What follows is a table of 6 crystals of space group Aem2 that contain sulfur with their Young's modulus, lattice parameter b and lattice parameter a, each value calculated with PET-OMat-S in UPET 0.3.1.

| crystal | Young's modulus (GPa) | b (Å) | a (Å) |
|---|---|---|---|
| Zn4TeSe2S | 68.9 | 8.1764 | 8.180 |
| ZnIn2S4 | 47.1 | 7.8949 | 7.880 |
| TiZnCu2Se2S2 | 45.8 | 7.9098 | 7.714 |
| CdCu2SiS4 | 60.7 | 7.7787 | 7.616 |
| MgCdHg2Te3S | 35.5 | 9.0924 | 9.133 |
| LiGaTeS | 43.0 | 8.4011 | 8.549 |

The lattice parameter a and the lattice parameter b broadly go together here, so that a larger lattice parameter a usually comes with a larger lattice parameter b. ZnIn2S4 and TiZnCu2Se2S2 go against the trend. With a lattice parameter a of 7.880 Å, ZnIn2S4 lies above TiZnCu2Se2S2 at 7.714 Å, while its lattice parameter b is smaller, at 7.8949 Å against 7.9098 Å. The lattice parameter a ranges from 7.616 Å for CdCu2SiS4 up to 9.133 Å for MgCdHg2Te3S. Averaged over the 3 crystals that contain tellurium, the lattice parameter a is 8.621 Å, compared with 7.737 Å for the rest.